Listed below are band gap and maximum zone-centre phonon frequency without LO shift of 7 crystals of space group Cmcm. Every value was calculated with LDA using VASP 6.6.1.

\begin{tabular}{lrr}
\hline
crystal & band gap (eV) & max. phonon at Γ, no LO shift (cm⁻¹) \\
\hline
Ag2S & 0.61 & 298 \\
AgAuS & 0.24 & 301 \\
SiGe3 & 0.29 & 397 \\
PbBiClO2 & 1.89 & 541 \\
BaBiClO2 & 3.25 & 561 \\
VGaO4 & 3.15 & 968 \\
VAlO4 & 3.12 & 995 \\
\hline
\end{tabular}

In most cases, the band gap is larger where the maximum zone-centre phonon frequency without LO shift is higher. VAlO4 runs against this: its maximum zone-centre phonon frequency without LO shift is higher than that of BaBiClO2 (995 cm⁻¹ against 561 cm⁻¹), yet its band gap, 3.12 eV, is smaller than the 3.25 eV of BaBiClO2. Taking the 4 crystals that contain oxygen as one group, their mean band gap is 2.85 eV, against 0.38 eV for the rest. Of the crystals in the table, BaBiClO2 has the largest band gap, 3.25 eV, and AgAuS the smallest band gap, 0.24 eV.